The table below lists the shear modulus, electronic permittivity, mean nearest-neighbour distance and formation energy of 10 crystals that contain carbon, calculated with PBEsol in VASP.

\begin{tabular}{lrrrr}
\hline
crystal & shear modulus (GPa) & electronic relative permittivity & mean nearest-neighbour distance (Å) & formation energy (eV/atom) \\
\hline
LiAlC (half-Heusler) & 138.79 & 7.3 & 2.12 & -0.1319 \\
KTeCN (Pbcm) & 7.12 & 3.8 & 1.83 & -0.1366 \\
GeC (zinc blende) & 152.68 & 8.0 & 1.98 & 0.3588 \\
CsLuC2O6 (C2/c) & 23.47 & 2.9 & 1.55 & -2.2079 \\
Si3CO8 (C2) & 49.26 & 2.6 & 1.52 & -2.3726 \\
CuSeCN (R3m) & 14.92 & 5.0 & 1.51 & 0.2860 \\
CaCd2C3N6 (C2/m) & 22.00 & 4.2 & 1.52 & -0.2894 \\
Al2CO (I-42d) & 77.97 & 5.7 & 1.93 & -1.2746 \\
Hf2CN4 (P-3m1) & 33.26 & 6.5 & 1.71 & -1.2600 \\
HfSi3C4 (Amm2) & 90.54 & 9.9 & 1.92 & -0.0539 \\
\hline
\end{tabular}

We can see a general tendency here: where the electronic permittivity is higher, the formation energy is mostly higher as well. The tendency does not hold for Al2CO and KTeCN. With a higher electronic permittivity (5.7 against 3.8), Al2CO still has a lower formation energy (-1.2746 eV/atom against -0.1366 eV/atom).